The data set covers 8 crystals that contain aluminium. Their phonon-limited hole mobility at 300 K, phonon-limited electron mobility at 300 K and formation energy are computed values, from r2SCAN calculations run in VASP. The mobility also draws on other calculations: HSE06 bands from VASP, and GGA electron–phonon couplings from Quantum ESPRESSO. The column giving mean atomic mass is obtained from each formula and is not an outcome of the calculations.

```json
[
  {"crystal": "Al2BP3 (P3m1)", "hole mobility at 300 K (cm²/(V s))": 189.29, "electron mobility at 300 K (cm²/(V s))": 440.6, "formation energy (eV/atom)": -0.40, "mean atomic mass (u)": 26},
  {"crystal": "Sc2AlInN4 (Cm)", "hole mobility at 300 K (cm²/(V s))": 94.38, "electron mobility at 300 K (cm²/(V s))": 199.6, "formation energy (eV/atom)": -1.35, "mean atomic mass (u)": 36},
  {"crystal": "LiAlC (half-Heusler)", "hole mobility at 300 K (cm²/(V s))": 128.97, "electron mobility at 300 K (cm²/(V s))": 983.0, "formation energy (eV/atom)": -0.26, "mean atomic mass (u)": 15},
  {"crystal": "AlAuS2 (R-3m)", "hole mobility at 300 K (cm²/(V s))": 48.68, "electron mobility at 300 K (cm²/(V s))": 486.6, "formation energy (eV/atom)": -0.87, "mean atomic mass (u)": 72},
  {"crystal": "ZnAlAsSe (R3m)", "hole mobility at 300 K (cm²/(V s))": 134.39, "electron mobility at 300 K (cm²/(V s))": 1044.8, "formation energy (eV/atom)": -0.74, "mean atomic mass (u)": 62},
  {"crystal": "Al3GaSb4 (P-43m)", "hole mobility at 300 K (cm²/(V s))": 545.27, "electron mobility at 300 K (cm²/(V s))": 4420.3, "formation energy (eV/atom)": -0.25, "mean atomic mass (u)": 80},
  {"crystal": "LiHfAlPd (F-43m)", "hole mobility at 300 K (cm²/(V s))": 141.82, "electron mobility at 300 K (cm²/(V s))": 64.5, "formation energy (eV/atom)": -0.65, "mean atomic mass (u)": 80},
  {"crystal": "Al2Se2S (Cm)", "hole mobility at 300 K (cm²/(V s))": 20.41, "electron mobility at 300 K (cm²/(V s))": 120.5, "formation energy (eV/atom)": -1.08, "mean atomic mass (u)": 49}
]
```

On the whole, phonon-limited hole mobility at 300 K and formation energy rise together: where the phonon-limited hole mobility at 300 K is higher, the formation energy tends to be higher as well. The trend does not hold for LiHfAlPd and LiAlC. Although LiHfAlPd has the higher phonon-limited hole mobility at 300 K of the two (141.82 cm²/(V s) versus 128.97 cm²/(V s)), its formation energy of −0.65 eV/atom is lower than that of LiAlC (−0.26 eV/atom).